Below are calculated values of the maximum atomic spin moment and density of states near the Fermi level for 6 single layers. The method throughout was PBEsol, run in GPAW. Before these calculations, all structures were relaxed with PBE.

```
crystal     max. spin moment of an atom (μB)  DOS within 0.2 eV of the Fermi level (states/eV per atom)
CrBi2Te2S2                             3.337                                                        0.6
MnAlGaTe4                              3.931                                                        0.3
MnAlGaS4                               3.845                                                        0.3
VMoSe4                                 0.037                                                        0.7
MnAlGaSe4                              3.932                                                        0.3
Mg3CuCl8                               0.497                                                        0.4
```

There is a general tendency in the table for a larger maximum atomic spin moment to go with a lower density of states near the Fermi level, although it does not hold for every pair. It does not hold for CrBi2Te2S2 against Mg3CuCl8: maximum atomic spin moment 3.337 μB against 0.497 μB, but density of states near the Fermi level 0.6 states/eV per atom against 0.4 states/eV per atom, so the density of states near the Fermi level of CrBi2Te2S2 is higher.